**Calculated mean nearest-neighbour distance and surface energy of films with (010) faces**

Below are 7 films with (010) faces. For each, the mean nearest-neighbour distance and surface energy were calculated. The calculations used PET-MAD-S 1.6 in UPET 0.3.1.

| crystal | crystal structure | film | mean nearest-neighbour distance (Å) | surface energy (J/m²) |
|---|---|---|---|---|
| CuF2(010) | P2_1/c | 7.0 Å | 1.8594 | 0.8 |
| ZnP2(010) | Pna2_1 | 10.2 Å | 2.2300 | 1.3 |
| PdWSi(010) | Pnma | 5.5 Å | 2.4052 | 2.1 |
| Ga3AlAs4(010) | Cm | 6.0 Å | 2.4295 | 0.7 |
| Al3Cu2(010) | C2/m | 13.1 Å | 2.5190 | 1.3 |
| W3Mo(010) | Cmmm | 6.7 Å | 2.6813 | 3.4 |
| SnPb2TeSe2(010) | Imm2 | 9.3 Å | 2.9567 | 0.3 |

Knowing the mean nearest-neighbour distance of a crystal in this table says little about its surface energy. With 2.4052 Å and 2.4295 Å, the mean nearest-neighbour distance of PdWSi(010) and Ga3AlAs4(010) is nearly the same. The surface energy of PdWSi(010) is 2.1 J/m², that of Ga3AlAs4(010) is 0.7 J/m².